# Calculated densities of states near the Fermi level of crystals that contain tin

For 16 crystals that contain tin, we calculated the densities of states near the Fermi level with WC, using FLEUR, and gathered the results in the table. The atomic positions and cell shapes come from an earlier relaxation with r2SCAN. One property here is not a result of the calculations at all: the mean atomic mass follows from the formula alone.

| crystal | structure | mean atomic mass (u) | DOS within 0.2 eV of the Fermi level (states/eV per atom) |
|---|---|---|---|
| AuSn4 | Ccce | 134.4 | 0.45 |
| Cu3Sn | Fm-3m | 77.3 | 0.21 |
| SnC | WC type | 65.4 | 0.48 |
| Ge2Sn | P3m1 | 88.0 | 0.07 |
| PdSn4 | Ccce | 116.3 | 0.34 |
| SnSb | rock salt | 120.2 | 0.48 |
| CuAgSn2 | P3m1 | 102.2 | 0.45 |
| CoPdSn2 | P-3m1 | 100.7 | 0.58 |
| Au3Sn | Fm-3m | 177.4 | 0.20 |
| Ni4CuSn5 | P4/m | 89.2 | 0.55 |
| Si3GeSn2 | Imm2 | 65.7 | 0.08 |
| SnBi | rock salt | 163.8 | 0.60 |
| LiInAuSn | F-43m | 109.4 | 0.46 |
| GeSn | I-4m2 | 95.7 | 0.12 |
| RhSn2 | fluorite | 113.4 | 0.40 |
| Ge3Sn | Fm-3m | 84.1 | 0.60 |

Ge2Sn and Ni4CuSn5 have nearly the same mean atomic mass, 88.0 u and 89.2 u, but clearly different densities of states near the Fermi level: 0.07 states/eV per atom against 0.55 states/eV per atom. In this table, mean atomic mass and density of states near the Fermi level show no clear connection. The 4 crystals that contain germanium have a mean density of states near the Fermi level of 0.22 states/eV per atom, compared with 0.43 states/eV per atom for the rest.